Calculations with PBEsol in VASP provided the mean nearest-neighbour distance, degree of spin polarisation near the Fermi level and density of states near the Fermi level of 9 crystals that contain ruthenium, which are listed in the table below.

| crystal | structure | mean nearest-neighbour distance (Å) | degree of spin polarisation (%) | DOS within 0.2 eV of the Fermi level (states/eV per atom) |
|---|---|---|---|---|
| HfRuPb2O6 | C2/m | 2.1094 | 87 | 0.303 |
| LaScRuBiO6 | R3 | 2.0967 | 96 | 0.419 |
| MnRu3Ge4 | R3 | 2.4417 | 4 | 0.718 |
| Fe6RuGe | P4/mmm | 2.4635 | 3 | 1.018 |
| Co2Ag3Ru | P2/m | 2.5942 | 56 | 1.078 |
| Ni2Ru2SiGe | P4mm | 2.3523 | 22 | 1.139 |
| CdFe2Ru | Heusler | 2.6239 | 58 | 1.279 |
| FeRu | Cmmm | 2.5166 | 2 | 1.324 |
| TaCo2Ru2W | Imm2 | 2.5194 | 2 | 1.439 |

For most pairs of crystals, the one with the higher degree of spin polarisation near the Fermi level has the lower density of states near the Fermi level. One counterexample is CdFe2Ru, whose degree of spin polarisation near the Fermi level of 58 % is higher than that of MnRu3Ge4 (4 %). Its density of states near the Fermi level of 1.279 states/eV per atom is nevertheless higher than the 0.718 states/eV per atom found for MnRu3Ge4. The 3 crystals that contain germanium have a mean degree of spin polarisation near the Fermi level of 10 %, while the others average 50 %.